Results for crystals of space group Pm: formation energy and band gap

The table lists the formation energy and band gap of 10 crystals of space group Pm, calculated with rVV10 in VASP 6.6.1. No calculation enters the mean atomic mass, which the formula alone fixes.

```
crystal    formation energy (eV/atom)  band gap (eV)  mean atomic mass (u)
W4Te7Se                         -0.02          0.733                 142.3
Mo3SnTe8                        -0.05          0.000                 118.9
Mo4Te7Se                        -0.21          0.621                 113.0
HfTiTe6                         -0.48          0.000                 124.0
CdSn5S6                         -0.59          0.589                  74.9
ZrPtP2Br2                       -0.63          0.000                  84.7
Al4B4AsN7                       -0.78          0.000                  20.3
HfTiSe6                         -0.86          0.000                  87.5
HfTiS6                          -1.23          0.632                  52.3
HfTiO6                          -2.45          2.047                  40.3
```

Mo4Te7Se and HfTiS6 match closely in band gap (0.621 eV, 0.632 eV) yet not in formation energy (-0.21 eV/atom, -1.23 eV/atom). No clear link between the band gap and the formation energy appears in these data.